Recorded below are the density and volume per atom of 11 elemental crystals. Every value was calculated with PBE+D4 using ABINIT 10.8.3.

| crystal | density (g/cm³) | volume per atom (Å³) |
|---|---|---|
| Sn (I4/mmm) | 7.4 | 26.6 |
| Al (hcp) | 2.8 | 15.9 |
| Pt (hcp) | 21.1 | 15.4 |
| Sb (P2_1/m) | 7.0 | 29.0 |
| As (Cmce) | 5.9 | 20.9 |
| Ta (hcp) | 16.3 | 18.5 |
| Ir (hcp) | 22.5 | 14.2 |
| B (P4/mmm) | 2.0 | 8.8 |
| Ge (Imma) | 6.4 | 18.7 |
| Ga (P2_1/m) | 6.5 | 17.9 |
| Ge (hcp) | 6.6 | 18.4 |

Ir shows the highest density in the table (22.5 g/cm³), B the lowest (2.0 g/cm³). Between volume per atom and density the table reveals no consistent trend. The density equals the mean atomic mass divided by the volume per atom. With the mass in u and the volume in Å³, the quotient is multiplied by 1.6605 to give g/cm³. For Ta and Ge (hcp) the volume per atom is nearly equal (18.5 Å³, 18.4 Å³), while the density differs markedly (16.3 g/cm³, 6.6 g/cm³).